Maximum shift of a host atom and outward shift of the neighbours of point defects in crystals that contain nickel: calculated values

Using UPET 0.3.1 and PET-OMat-S, we determined the maximum shift of a host atom and outward shift of the neighbours of 13 point defects in crystals that contain nickel. The table summarizes these results.

\begin{tabular}{lrrrr}
\hline
crystal & crystal structure & defect & max. shift of a host atom (Å) & mean outward shift of neighbours (Å) \\
\hline
Ni2Si & Pnma & Ni-on-Si antisite, cell of 24 atoms & 0.137 & 0.04 \\
FeCoNiPt & P4/mmm & Pt-on-Fe antisite, cell of 32 atoms & 0.068 & 0.04 \\
Al2CoNi & P2\_1 & Al-on-Ni antisite, cell of 32 atoms & 0.143 & 0.03 \\
Ni3Pt5Si6Ge2 & Pm & Si vacancy (site 6 of 6), cell of 31 atoms & 0.146 & 0.02 \\
NiRu3 & P-6m2 & Ru-on-Ni antisite, +1\% biaxial strain in the (0001) plane, cell of 36 atoms & 0.024 & 0.01 \\
Al2NiRu & P4/mmm & Ni vacancy, cell of 31 atoms & 0.050 & 0.01 \\
NiPdGe & P4/nmm & Ni-on-Ge antisite, cell of 24 atoms & 0.096 & 0.00 \\
Al4CoNiPt2 & Amm2 & Co vacancy, +1.5\% biaxial strain in the (001) plane, cell of 31 atoms & 0.079 & 0.00 \\
NiCu9Pt2 & Cmmm & Ni-on-Cu antisite (site 2 of 4), cell of 24 atoms & 0.014 & -0.01 \\
FeNiPt2 & P4/mmm & Fe-on-Pt antisite, cell of 32 atoms & 0.051 & -0.04 \\
NiCO3 & R-3c & O vacancy, cell of 29 atoms & 0.096 & -0.04 \\
NiPdSi2 & P2\_1/m & Pd vacancy, cell of 31 atoms & 0.279 & -0.09 \\
HfAlNi & P-62m & Ni vacancy (6-fold site), cell of 26 atoms & 0.242 & -0.17 \\
\hline
\end{tabular}

The maximum shift of a host atom and the outward shift of the neighbours did not follow each other in any evident way.